Density of states near the Fermi level and substitution energy of point defects in crystals that contain niobium

For 6 point defects in crystals that contain niobium, the density of states near the Fermi level and substitution energy were calculated with PBEsol using the unnamed plane-wave code, and the results are given below.

| crystal | crystal structure | defect | DOS within 0.4 eV of the Fermi level (states/eV per atom) | substitution energy (eV) |
|---|---|---|---|---|
| Nb | bcc | Ru-doped, cell of 32 atoms | 1.31 | -0.91 |
| Nb3Te | Pm-3n | I-doped, cell of 32 atoms | 0.55 | 1.80 |
| Nb2C | CdI2 type | Mn-doped, cell of 27 atoms | 0.51 | 1.28 |
| Ta2Nb4C3 | Cm | Mo-doped, cell of 27 atoms | 0.43 | 0.50 |
| NbN | NiAs type | As-doped, cell of 36 atoms | 0.24 | 5.59 |
| TaNb3Al12 | P2/m | Ge-doped, cell of 32 atoms | 0.22 | 0.46 |

Within this table, the substitution energy does not follow the density of states near the Fermi level in any clear way. The substitution energy is highest for As-doped NbN (5.59 eV) and lowest for Ru-doped Nb (-0.91 eV).

Defect energies are for neutral defects, with atoms exchanged with the pure elements.